# Point defects in crystals that contain gallium and their calculated outward shift of the neighbours and maximum shift of a host atom

Gathered in the table are 10 point defects in crystals that contain gallium, together with their outward shift of the neighbours and maximum shift of a host atom as calculated with the unnamed plane-wave code using PBE+D3(BJ).

| crystal | crystal structure | defect | mean outward shift of neighbours (Å) | max. shift of a host atom (Å) |
|---|---|---|---|---|
| Ga3InSeS3 | P3m1 | In-on-Ga antisite (site 1 of 3), cell of 32 atoms | 0.137 | 0.2 |
| Ga3InSe4 | P3m1 | Ga-on-Se antisite (site 3 of 4), cell of 32 atoms | 0.087 | 0.1 |
| GaSe | R3m | Ga-on-Se antisite (site 1 of 2), +2% biaxial strain in the (0001) plane, cell of 28 atoms | 0.086 | 0.2 |
| Ga9In3Te2SeS9 | P31m | Ga-on-S antisite (site 2 of 4), cell of 24 atoms | 0.052 | 0.3 |
| GaIn3Se4 | P3m1 | Ga-on-In antisite (site 3 of 3), cell of 32 atoms | -0.143 | 0.2 |
| Ga3InS4 | P3m1 | S vacancy (site 2 of 4), cell of 31 atoms | -0.152 | 0.2 |
| GaIn3Se2S2 | P3m1 | Se vacancy (site 2 of 2), +1.5% biaxial strain in the (0001) plane, cell of 31 atoms | -0.263 | 0.3 |
| Ga2In2Se3S | P3m1 | Se vacancy (site 1 of 3), +1% biaxial strain in the (0001) plane, cell of 31 atoms | -0.271 | 0.3 |
| Al3Ga5Se8 | P3m1 | Al vacancy (site 1 of 3), cell of 47 atoms | -0.303 | 1.3 |
| Ga8Se5S3 | P3m1 | Se vacancy (site 5 of 5), cell of 47 atoms | -0.369 | 0.4 |

Taken together, the entries show the maximum shift of a host atom falling as the outward shift of the neighbours grows in most cases, so that a larger outward shift of the neighbours mostly goes with a smaller maximum shift of a host atom. A counterexample is provided by the Ga-on-S antisite in Ga9In3Te2SeS9, whose outward shift of the neighbours is larger than that of the S vacancy in Ga3InS4 (0.052 Å against -0.152 Å) while its maximum shift of a host atom is larger (0.3 Å against 0.2 Å). The outward shift of the neighbours spans the range from -0.369 Å for the Se vacancy in Ga8Se5S3 to 0.137 Å for the In-on-Ga antisite in Ga3InSeS3.